With SevenNet-l3i5 in SevenNet, the density and volume per atom were calculated for 9 crystals of space group Pm, and the table collects the results. Only the mean atomic mass is taken directly from the formula.

| crystal | density (g/cm³) | volume per atom (Å³) | mean atomic mass (u) |
|---|---|---|---|
| Cd4Ni2Te3Se3 | 5.9 | 28.02 | 98.89 |
| AlInAsP | 4.1 | 24.89 | 61.92 |
| Si3Sn | 3.5 | 23.92 | 50.74 |
| Zn3CdSO3 | 5.2 | 15.54 | 48.58 |
| SiGe2Sn3N8 | 5.3 | 14.35 | 45.82 |
| WSnO5 | 6.3 | 14.32 | 54.65 |
| Hf2Si3PbN8 | 6.7 | 13.56 | 54.32 |
| Fe3NiP4 | 6.3 | 11.45 | 43.77 |
| TaNbCN | 10.9 | 11.37 | 74.97 |

No crystal in the table exceeds the volume per atom of Cd4Ni2Te3Se3 (28.02 Å³), and none falls below that of TaNbCN (11.37 Å³). The volume per atom and the density tend to move in opposite directions across the table.

An exception is Cd4Ni2Te3Se3: its volume per atom is larger than that of Si3Sn (28.02 Å³ against 23.92 Å³), yet its density is higher (5.9 g/cm³ against 3.5 g/cm³). The higher density of Cd4Ni2Te3Se3 compared with Si3Sn, despite more volume per atom, follows from its heavier atoms, 98.89 u on average against 50.74 u. Density being mean atomic mass divided by volume per atom, the mass difference prevails. A mean volume per atom of 13.09 Å³ holds for the 3 crystals that contain nitrogen, and one of 19.69 Å³ for the others. Fe3NiP4 and TaNbCN have nearly the same volume per atom, 11.45 Å³ and 11.37 Å³, but clearly different values of density, 6.3 g/cm³ and 10.9 g/cm³.

Calculations of this kind do not show whether all of these crystals can be made, and some exist only on paper.